# Work function and density of states near the Fermi level for a set of single layers

This table contains 9 single layers. Their work function and density of states near the Fermi level were computed with optB88-vdW in SIESTA. Relaxation of the crystal structures had been carried out with PBE+D3(BJ) before these calculations.

\begin{tabular}{lrr}
\hline
crystal & work function (eV) & DOS within 0.2 eV of the Fermi level (states/eV per atom) \\
\hline
Mo3Se4 & 5.032 & 0.622 \\
TaFeSe4 & 5.068 & 0.277 \\
TaNbS4 & 5.491 & 0.515 \\
TaS2 & 6.171 & 0.778 \\
La2PI2 & 4.549 & 0.361 \\
NbWSe4 & 5.694 & 0.593 \\
TiSnSe2S2 & 6.060 & 0.223 \\
TiBr3 & 5.105 & 0.773 \\
LaLuTe6 & 5.154 & 0.230 \\
\hline
\end{tabular}

Within this set, the density of states near the Fermi level gives no clear indication of the work function. For the 3 crystals that contain sulfur, the mean work function amounts to 5.907 eV. For all others it is 5.100 eV. The work function ranges from 4.549 eV for La2PI2 to 6.171 eV for TaS2.